**Computed values: minimum optical phonon frequency and formation energy of crystals that contain tantalum**

Calculations with PET-MAD-S 1.6 in UPET 0.3.1 gave the minimum optical phonon frequency and formation energy of 10 crystals that contain tantalum. These values are collected in the table.

```
crystal            min. optical phonon at Γ (cm⁻¹)  formation energy (eV/atom)
ZrTaC2 (P4/mmm)                             155.49                     -0.8767
TiTaSi2 (Pmm2)                              134.26                     -0.3766
TaWSi2Ge2 (P4mm)                            121.62                     -0.1420
Ta5VC6 (Pmmm)                                65.99                     -0.7041
TaNbSi2 (P-6m2)                              62.92                      0.1103
LiTaAlP3 (Ama2)                              25.01                     -0.4422
ZrTiTa2Si2 (Amm2)                          -104.87                     -0.2661
TaNbAl6 (P-6m2)                            -112.70                     -0.2356
Sc2TaAsN4 (P-6m2)                          -115.39                     -1.1566
ZrTaSi2 (Pmmm)                             -138.40                     -0.3263
```

The minimum optical phonon frequency is highest for ZrTaC2 and lowest for ZrTaSi2. The values are 155.49 cm⁻¹ and -138.40 cm⁻¹. No clear trend links the formation energy to the minimum optical phonon frequency in these crystals.

The phonon table lists imaginary frequencies as negative numbers. Any such value means the structure is not stable in this arrangement.